## Calculated band gaps for crystals of four elements

This brief covers 13 crystals of four elements. Their band gaps were calculated with revTPSS, run in VASP. All structures were relaxed with PBE before these calculations. The mean atomic mass column follows directly from each formula and was not calculated.

| crystal | band gap (eV) | mean atomic mass (u) |
|---|---|---|
| SmCuBiO4 (I4mm) | 0.000 | 69.6 |
| PdPtPbSb (P3m1) | 0.000 | 157.6 |
| CoPb2TeO6 (Fm-3m) | 0.000 | 69.7 |
| Ta4Co2WMo (P4/mmm) | 0.000 | 140.2 |
| TaPb2BiO6 (P4/mmm) | 0.000 | 90.0 |
| NbTlGeC (R3m) | 0.000 | 95.5 |
| Ba3ZnP2Te (P4/mmm) | 0.238 | 95.3 |
| KLaSn2O6 (P4/mmm) | 1.344 | 51.1 |
| LuY2ClO4 (P4/mmm) | 1.576 | 56.5 |
| LuNbN2F2 (P-4m2) | 1.945 | 55.6 |
| K2ZrZnO4 (F-43m) | 2.073 | 37.3 |
| Mg2GeSnO6 (R3) | 3.034 | 33.6 |
| ZnAl4CdO8 (F-43m) | 3.074 | 29.6 |

The mean band gap is 0.000 eV over the 3 crystals that contain lead and 1.328 eV over the remainder. On the whole, the mean atomic mass falls as the band gap rises. For Ba3ZnP2Te and SmCuBiO4 the order is different: Ba3ZnP2Te has the larger band gap (0.238 eV versus 0.000 eV), while its mean atomic mass (95.3 u) is higher than that of SmCuBiO4 (69.6 u).